# Calculated minimum direct gaps of crystals of space group P3m1

This table holds calculated values of the minimum direct gaps for 7 crystals of space group P3m1, obtained with TASK in VASP. For the structures, we rely on a prior relaxation with r2SCAN. The column for mean atomic mass comes from the formula alone and not from the calculations.

| crystal | minimum direct gap (eV) | mean atomic mass (u) |
|---|---|---|
| AlGa2P3 | 2.960 | 43.23 |
| Al5GaAs6 | 2.388 | 54.51 |
| GaB2As3 | 1.070 | 52.68 |
| Ga2InAs2P | 1.063 | 72.51 |
| Ga3InAs2P2 | 1.022 | 66.97 |
| AlIn5As2P4 | 0.782 | 72.90 |
| In6As5P | 0.759 | 91.21 |

The minimum direct gap ranges from 0.759 eV for In6As5P to 2.960 eV for AlGa2P3. On the whole, the minimum direct gap falls as the mean atomic mass rises, with some exceptions. Compared with GaB2As3, Al5GaAs6 has a higher mean atomic mass, 54.51 u against 52.68 u, but a minimum direct gap that is larger, 2.388 eV against 1.070 eV. For the crystals that contain indium, 4 in number, the mean minimum direct gap is 0.906 eV, while the remaining crystals average 2.139 eV.